Calculated band gap, effective electron mass and effective hole mass of crystals that contain yttrium

For 10 crystals that contain yttrium, the band gap, effective electron mass and effective hole mass were calculated with RPBE using SIESTA 5.4.2 and are given below. Before the calculations, each crystal structure was relaxed with PBEsol.

```
crystal      structure  band gap (eV)  electron mass (mₑ)  hole mass (mₑ)
YGa3In2N6         P3m1           0.76                 0.1           0.428
Y2ScAlIn4N8       P3m1           1.05                 0.2           0.623
YAl2GaN4         P-42m           2.02                 0.2           1.536
YSc2InN4         I-4m2           0.77                 0.3           0.344
Y2Sc2InN5          R3m           0.62                 0.3           0.433
LaYAl2O6         I-42m           3.77                 0.6           1.121
LuYO3            P-3m1           4.21                 0.8           1.152
LaYTa2O8            C2           4.06                 1.4           2.101
LuYTa2O8            C2           4.08                 1.5           1.892
YNbO4             P2/c           3.38                 2.0           1.775
```

Crystals with a larger band gap tend to have a larger effective hole mass as well. Compared with Y2Sc2InN5, YSc2InN4 has a larger band gap, 0.77 eV against 0.62 eV, and nevertheless a smaller effective hole mass, 0.344 mₑ against 0.433 mₑ. Another counterexample involves LaYAl2O6 and YAl2GaN4. Although LaYAl2O6 has the larger band gap of the two (3.77 eV against 2.02 eV), its effective hole mass of 1.121 mₑ is smaller than the value of 1.536 mₑ for YAl2GaN4. Averaged over the 5 crystals that contain oxygen, the band gap is 3.90 eV. The remaining crystals average 1.04 eV.

Measured band gaps are typically larger than those obtained with RPBE.